Calculations with MACE-MPA-0, run in MACE 0.3.16, supplied the formation energy, bulk modulus, Young's modulus and volume per atom of the 15 crystals that contain cadmium collected in the table below.

| crystal | formation energy (eV/atom) | bulk modulus (GPa) | Young's modulus (GPa) | volume per atom (Å³) |
|---|---|---|---|---|
| ZnCdCu2O4 (Pm) | -0.8922 | 108.1 | 52.6 | 13.05 |
| MgCdGe2As4 (P222_1) | -0.1835 | 54.5 | 52.5 | 25.98 |
| HfTiCd2O6 (R3) | -2.5007 | 110.8 | 108.1 | 13.17 |
| Zn2Cd2Ge3SnO12 (R3) | -1.6166 | 84.7 | 85.4 | 11.55 |
| Cd4HgSe2S3 (R3m) | -0.5420 | 45.0 | 35.6 | 28.00 |
| CdPb2Te3 (P-3m1) | -0.3906 | 41.1 | 41.3 | 33.02 |
| Zn6Cd2Se3S5 (P3m1) | -0.7166 | 56.8 | 57.9 | 22.93 |
| Cd4TeSe3 (P-43m) | -0.5864 | 37.6 | 35.5 | 31.80 |
| Cd2BiAsTe6 (P31m) | -0.1073 | 23.5 | 17.6 | 32.81 |
| Mg2ZnCd3O6 (Cm) | -1.7387 | 97.9 | 77.9 | 14.45 |
| TaCd2SbAs4 (Pmm2) | 0.0406 | 50.6 | 21.0 | 28.72 |
| MgAl4CdO8 (F-43m) | -2.8333 | 175.1 | 195.4 | 10.29 |
| TiCdSeO2 (P4/mmm) | -1.7041 | 96.6 | 126.4 | 15.98 |
| MgCr4CdSe8 (F-43m) | -0.6480 | 64.6 | 57.7 | 22.74 |
| Mg2CdHg3O6 (C2/m) | -1.3597 | 86.5 | 68.2 | 15.02 |

- The Young's modulus and the formation energy tend to pull in opposite directions: where the Young's modulus is higher, the formation energy is usually lower.
- MgCdGe2As4 and Cd4TeSe3 go against the tendency: MgCdGe2As4 has the higher Young's modulus of the two (52.5 GPa against 35.5 GPa), while its formation energy is higher (-0.1835 eV/atom against -0.5864 eV/atom).
- Taken as a group, the 7 crystals that contain oxygen reach an average formation energy of -1.8065 eV/atom, whereas the rest average -0.3917 eV/atom.
- MgAl4CdO8 has the lowest formation energy in the table (-2.8333 eV/atom), and TaCd2SbAs4 the highest (0.0406 eV/atom).